Listed below are electron affinity, surface energy, ionisation energy and band gap for 12 films with (11-20) faces that contain oxygen. None of the values is measured, since all come from r2SCAN calculations in GPAW.

```json
[
  {"crystal": "LuYO3(11-20)", "crystal structure": "P3m1", "film": "5.5 Å", "electron affinity (eV)": 1.41, "surface energy (J/m²)": 1.74, "ionisation energy (eV)": 4.0, "band gap (eV)": 2.57},
  {"crystal": "Al2O3(11-20)", "crystal structure": "R3m", "film": "10.6 Å", "electron affinity (eV)": 2.79, "surface energy (J/m²)": 1.65, "ionisation energy (eV)": 7.0, "band gap (eV)": 4.18},
  {"crystal": "YAlO3(11-20)", "crystal structure": "R-3c", "film": "10.5 Å", "electron affinity (eV)": 2.04, "surface energy (J/m²)": 1.51, "ionisation energy (eV)": 6.8, "band gap (eV)": 4.76},
  {"crystal": "AlInO3(11-20)", "crystal structure": "R3c", "film": "5.2 Å", "electron affinity (eV)": 4.46, "surface energy (J/m²)": 1.38, "ionisation energy (eV)": 6.6, "band gap (eV)": 2.15},
  {"crystal": "MgZnO2(11-20)", "crystal structure": "P-6m2", "film": "5.2 Å", "electron affinity (eV)": 3.16, "surface energy (J/m²)": 1.27, "ionisation energy (eV)": 5.0, "band gap (eV)": 1.80},
  {"crystal": "CdO(11-20)", "crystal structure": "wurtzite", "film": "7.3 Å", "electron affinity (eV)": 5.06, "surface energy (J/m²)": 0.94, "ionisation energy (eV)": 6.0, "band gap (eV)": 0.97},
  {"crystal": "BaSrO2(11-20)", "crystal structure": "P-6m2", "film": "9.1 Å", "electron affinity (eV)": 0.89, "surface energy (J/m²)": 0.92, "ionisation energy (eV)": 2.2, "band gap (eV)": 1.27},
  {"crystal": "ZnCdO2(11-20)", "crystal structure": "P3m1", "film": "5.1 Å", "electron affinity (eV)": 4.48, "surface energy (J/m²)": 0.90, "ionisation energy (eV)": 5.9, "band gap (eV)": 1.38},
  {"crystal": "SrZrO2(11-20)", "crystal structure": "R3m", "film": "5.5 Å", "electron affinity (eV)": 2.53, "surface energy (J/m²)": 0.51, "ionisation energy (eV)": 2.7, "band gap (eV)": 0.17},
  {"crystal": "NaCNO(11-20)", "crystal structure": "R3m", "film": "3.5 Å", "electron affinity (eV)": 1.28, "surface energy (J/m²)": 0.23, "ionisation energy (eV)": 6.9, "band gap (eV)": 5.61},
  {"crystal": "RbBrO3(11-20)", "crystal structure": "R3m", "film": "12.3 Å", "electron affinity (eV)": 2.29, "surface energy (J/m²)": 0.22, "ionisation energy (eV)": 6.9, "band gap (eV)": 4.58},
  {"crystal": "Cs2O(11-20)", "crystal structure": "R-3m", "film": "8.3 Å", "electron affinity (eV)": 0.96, "surface energy (J/m²)": 0.22, "ionisation energy (eV)": 2.0, "band gap (eV)": 1.04}
]
```

At 5.61 eV, the band gap of NaCNO(11-20) is the largest in the set. At 0.17 eV, that of SrZrO2(11-20) is the smallest. In most cases, a larger band gap goes with a higher ionisation energy. LuYO3(11-20) runs against this tendency when compared with CdO(11-20). Its band gap is larger, with 2.57 eV as opposed to 0.97 eV. Its ionisation energy, however, is lower, with 4.0 eV as opposed to 6.0 eV. Averaged over the 3 crystals that contain aluminium, the band gap is 3.70 eV. For the rest of the table the mean is 2.15 eV.